## Crystals of space group R3m, calculated Poisson's ratio, band gap and elastic constant C11

Calculated values (r2SCAN, VASP) of the Poisson's ratio, band gap and elastic constant C11 for 10 crystals of space group R3m follow.

\begin{tabular}{lrrr}
\hline
crystal & Poisson's ratio & band gap (eV) & C11 (GPa) \\
\hline
KClO3 & 0.2489 & 5.6 & 48.3 \\
RbBrO3 & 0.2396 & 4.3 & 48.0 \\
MgTe & 0.3400 & 3.1 & 57.7 \\
Mg2TeS & 0.3368 & 2.1 & 74.3 \\
Cd2TeS & 0.3414 & 0.5 & 65.8 \\
Si6GeSn & 0.2176 & 0.4 & 169.9 \\
GaInSbP & 0.2604 & 0.3 & 112.9 \\
Al3GaBiAs3 & 0.2590 & 0.0 & 118.5 \\
InCdAsTe & 0.3142 & 0.0 & 78.3 \\
MgSnN2 & 0.2913 & 0.0 & 245.9 \\
\hline
\end{tabular}

As a rule, a larger band gap goes with a lower elastic constant C11, though not in every case. An exception: Si6GeSn, with band gap 0.4 eV, has an elastic constant C11 of 169.9 GPa, while InCdAsTe, with band gap 0.0 eV, has 78.3 GPa. So Si6GeSn has the larger band gap, but its elastic constant C11 is higher. The highest elastic constant C11 in the table belongs to MgSnN2 (245.9 GPa), the lowest to RbBrO3 (48.0 GPa). Averaged over the 4 crystals that contain tellurium, the elastic constant C11 is 69.0 GPa. For the remaining crystals it is 123.9 GPa.